The band gaps of crystals that contain phosphorus

Using VASP 6.6.1 and the optB86b-vdW method, we computed the band gaps for 11 crystals that contain phosphorus, and the table gathers them in one place. Before these calculations, each structure was relaxed with another method, PBEsol. Unlike the other columns, the mean atomic mass requires no calculation of the crystal. The formula alone fixes it.

| crystal | band gap (eV) | mean atomic mass (u) |
|---|---|---|
| Sr3BPO3 (P6_3/mmc) | 2.1 | 44.1 |
| Ta2Nb3P5 (P-6m2) | 0.0 | 79.5 |
| GaIn6P7 (R3m) | 0.5 | 69.7 |
| TiMoP (Pmn2_1) | 0.0 | 58.3 |
| Ta2NbP3 (Amm2) | 0.0 | 91.3 |
| AlP (wurtzite) | 2.0 | 29.0 |
| TaNbAs2P2 (Cm) | 0.0 | 80.9 |
| ZnSnP2 (I-42d) | 0.8 | 61.5 |
| LiZnPTe4 (I-4) | 0.4 | 87.7 |
| In2SbP (R3m) | 0.0 | 95.6 |
| Al3AsP2 (Cm) | 1.5 | 36.3 |

On the whole, the mean atomic mass and the band gap move in opposite directions: where the mean atomic mass is higher, the band gap is usually smaller. One exception is LiZnPTe4. Its mean atomic mass of 87.7 u is higher than the 58.3 u of TiMoP, but its band gap, at 0.4 eV, is larger than that of TiMoP, at 0.0 eV. Of the crystals in the table, 3 contain niobium. Their mean band gap is 0.0 eV, against 0.9 eV for the others.